### Calculated band gaps for crystals of space group R3m

This page collects calculated band gaps for 6 crystals of space group R3m. The calculations used MS0 in VASP 6.6.1. The geometries come from an earlier relaxation with r2SCAN. The mean atomic mass is not a calculated result. It follows from the formula.

| crystal | mean atomic mass (u) | band gap (eV) |
|---|---|---|
| In5AsP3N | 76 | 0.00 |
| GaHgSbTe | 130 | 0.00 |
| Ga5AsP3N | 53 | 0.00 |
| Al5AsP3N | 32 | 0.43 |
| B5Sb2AsP2 | 43 | 0.79 |
| ZnS | 49 | 2.81 |

Where the mean atomic mass is higher, the band gap is usually smaller. ZnS breaks the pattern when set beside Al5AsP3N. Its mean atomic mass is higher (49 u against 32 u). Its band gap, however, is larger (2.81 eV against 0.43 eV). Among the entries, 3 contain nitrogen. Their band gap averages 0.14 eV, while the other crystals average 1.20 eV.